The formation energy and maximum zone-centre phonon frequency without LO shift of some crystals that contain germanium

Below are 11 crystals that contain germanium. Their formation energy and maximum zone-centre phonon frequency without LO shift come from calculations with MACE-MPA-0 in MACE 0.3.16. The mean atomic mass is not a calculated result. It follows from the formula.

| crystal | structure | mean atomic mass (u) | formation energy (eV/atom) | max. phonon at Γ, no LO shift (cm⁻¹) |
|---|---|---|---|---|
| CaGeBC | P4/nmm | 34 | 0.1390 | 1062.96 |
| HfGeSn2O8 | Pmmm | 51 | -2.2266 | 788.15 |
| Au2GeO2 | C2/c | 100 | -0.4998 | 407.33 |
| Si3Ge | C2 | 39 | 0.1498 | 404.59 |
| PtIrSiGe | Pmc2_1 | 122 | -0.5409 | 368.89 |
| NbRh6Ge6 | P6/mmm | 88 | -0.3871 | 300.35 |
| TaCo6SiGe | P-6 | 71 | -0.1075 | 297.08 |
| TiVWGe6 | P2 | 80 | -0.1894 | 292.40 |
| TiNi2Ge | Pmmn | 59 | -0.5086 | 271.82 |
| Ge3Se2S | P-3m1 | 68 | -0.2073 | 216.61 |
| ZnCoRuGe | F-43m | 75 | -0.1456 | 204.62 |

Of all the crystals, CaGeBC has the highest maximum zone-centre phonon frequency without LO shift (1062.96 cm⁻¹). ZnCoRuGe has the lowest maximum zone-centre phonon frequency without LO shift (204.62 cm⁻¹). For these crystals, the maximum zone-centre phonon frequency without LO shift does not follow the mean atomic mass in any clear way.